### A table of crystals that contain nickel and their density and transverse speed of sound

UPET was used to compute the density and transverse speed of sound of 20 crystals that contain nickel with PET-OMat-S. The table collects the results.

| crystal | structure | density (g/cm³) | transverse speed of sound (km/s) |
|---|---|---|---|
| Li2NiP2O7 | Imma | 2.7 | 2.7 |
| NiPdSi4 | R-3m | 5.2 | 2.5 |
| Cs2TlNiF6 | Fm-3m | 5.8 | 2.0 |
| ThAl8Ni4 | I4/mmm | 5.9 | 3.7 |
| ZnCdNi4O8 | I-4 | 5.9 | 2.8 |
| Co2Ni2Si3Ge | Pm | 6.6 | 3.2 |
| HfNiPd2Si4 | Pm | 7.7 | 2.3 |
| ZrTiNi8As4 | Cmmm | 8.2 | 2.7 |
| TiNiWMoGe8 | Pm | 8.2 | 2.8 |
| NiPd3SiGe3 | Pm | 8.3 | 2.3 |
| NiPd3PtSi5 | P4mm | 8.6 | 1.1 |
| Ti2Ta2Co5Ni | P4mm | 10.2 | 2.5 |
| Mn2Ni5Pt | Pmmm | 10.4 | 3.0 |
| MnCoNi5Pt | Immm | 10.6 | 2.9 |
| Ni4HgGe | P-6m2 | 10.7 | 1.4 |
| Fe3Ni2Pt | C2/m | 10.9 | 2.6 |
| Mn5Ni2Pt3 | P4/mmm | 11.7 | 2.3 |
| Ni2Cu2Ir | I4/mmm | 12.0 | 2.4 |
| Ni4PdPt2 | R3m | 13.2 | 2.4 |
| NiPtRu2 | Cmmm | 13.9 | 3.0 |

The density ranges from 2.7 g/cm³ for Li2NiP2O7 up to 13.9 g/cm³ for NiPtRu2. There is no obvious pattern between the transverse speed of sound and the density in these data. 7 crystals in the table contain platinum. Their mean density is 11.3 g/cm³. For the rest, it is 7.5 g/cm³.